## Table of maximum zone-centre phonon frequency without LO shift and volume per atom for crystals of three elements

This report covers 8 crystals of three elements. For each of them I calculated the maximum zone-centre phonon frequency without LO shift and volume per atom with PET-OMAD-S in UPET 0.3.1, and the table gives the values.

| crystal | max. phonon at Γ, no LO shift (cm⁻¹) | volume per atom (Å³) |
|---|---|---|
| Sc3AlN4 (Cmmm) | 704.6 | 10.5 |
| Li5BrCl4 (I4/mmm) | 373.7 | 17.0 |
| Li2MgCd (F-43m) | 332.9 | 18.7 |
| InBAs2 (P-4m2) | 566.0 | 20.1 |
| LiAu2As2 (I4/mmm) | 267.4 | 20.4 |
| SrZn2Ag2 (I4/mmm) | 193.2 | 20.8 |
| Ba2ZrS4 (I4/mmm) | 367.0 | 27.1 |
| K4PI (R-3m) | 222.8 | 42.7 |

As far as I can see, the maximum zone-centre phonon frequency without LO shift tends to run against the volume per atom: where the volume per atom is larger, the maximum zone-centre phonon frequency without LO shift is usually lower. I note an exception in Ba2ZrS4 compared with LiAu2As2: its volume per atom is larger (27.1 Å³ versus 20.4 Å³), while its maximum zone-centre phonon frequency without LO shift is higher (367.0 cm⁻¹ versus 267.4 cm⁻¹). I find the largest volume per atom for K4PI, at 42.7 Å³, and the smallest volume per atom for Sc3AlN4, at 10.5 Å³.